## Computed surface energy and work function for a set of films with (001) faces that contain gold

For 6 films with (001) faces that contain gold, the surface energy and work function were calculated with PBEsol using VASP, and the results are collected in the table below.

| crystal | crystal structure | film | surface energy (J/m²) | work function (eV) |
|---|---|---|---|---|
| AgAu6(001) | C2/m | 6.4 Å | 1.2 | 5.09 |
| AuSn2(001) | Pbca | 5.9 Å | 0.5 | 4.16 |
| AgAu2Sn(001) | Cmcm | 7.4 Å | 0.7 | 4.69 |
| Au(001) | I4/mmm | 7.2 Å | 1.4 | 5.01 |
| Ag3Au(001) | Pmmn | 10.0 Å | 1.0 | 4.86 |
| AuPt3(001) | C2/c | 4.6 Å | 1.6 | 5.78 |

The work function ranges from 4.16 eV for AuSn2(001) to 5.78 eV for AuPt3(001). As a rule, though not in every case, the surface energy is higher where the work function is larger. Compare AgAu6(001) with Au(001): the former has the larger work function, at 5.09 eV against 5.01 eV, but its surface energy of 1.2 J/m² is lower than the 1.4 J/m² of Au(001).